## Minimum direct gap and electron affinity of films with (110) faces

Calculation setup: PBE, code SIESTA 5.4.2. The table gives minimum direct gap and electron affinity for 7 films with (110) faces. The input structures are LDA-relaxed.

```
crystal         crystal structure             film  minimum direct gap (eV)  electron affinity (eV)
Cs2NaScF6(110)              Fm-3m            6.1 Å                    6.323                     1.0
ScInN2(110)                P4/mmm            9.0 Å                    0.734                     3.4
LuYN2(110)                 P4/mmm            4.7 Å                    0.358                     2.1
ZnTe(110)             zinc blende            6.4 Å                    2.258                     3.4
Sb4Te5Se(110)                C2/m            7.1 Å                    0.562                     4.1
SiO2(110)                     I-4           18.5 Å                    4.107                     3.8
SiC(110)              zinc blende  7.7 Å, H-capped                    2.210                     3.1
```

The minimum direct gap of Cs2NaScF6(110) is the largest in the set (6.323 eV), and that of LuYN2(110) is the smallest (0.358 eV). Sorted by electron affinity, the minimum direct gap values are scattered without a clear pattern.